Computed band gaps of crystals that contain sulfur

Calculations with r2SCAN in VASP supplied the band gaps shown for the 16 crystals that contain sulfur in this table. Before these calculations, each structure was relaxed with PBEsol. The mean atomic mass needs no calculation of this kind, since it is fixed by the formula of each crystal.

```
crystal      structure  band gap (eV)  mean atomic mass (u)
Cs2Pt3Se2S2       Fmm2           1.64                   119
Sn4Pb2Se3S3       P2/m           0.00                   102
Cs4SnTeS3         Imm2           2.29                    97
EuS          rock salt           0.00                    92
HfSnSe2S2           Cm           0.22                    87
LaS          rock salt           0.00                    85
CoSbTe2S2        P-6m2           0.00                    83
LuSF              R-3m           2.69                    75
Ag3AsS3            R3c           1.12                    71
Zn3Cd2SeS4         R3m           1.81                    63
ZrS             P4/nmm           0.00                    62
AgGaS2           I-42d           1.50                    60
MnCu2SnS4          I-4           0.21                    54
Al2In2SeS5          C2           1.85                    52
CrFeNi4S8        F-43m           0.00                    43
Mg4As2S           P3m1           0.00                    40
```

The mean atomic mass and the band gap show no clear relation in this table. Although Zn3Cd2SeS4 and ZrS are almost equal in mean atomic mass (63 u and 62 u), they differ markedly in band gap (1.81 eV and 0.00 eV).

Not all of the crystals listed here are necessarily accessible in practice, since calculations of this kind do not settle that question, and some exist only on paper.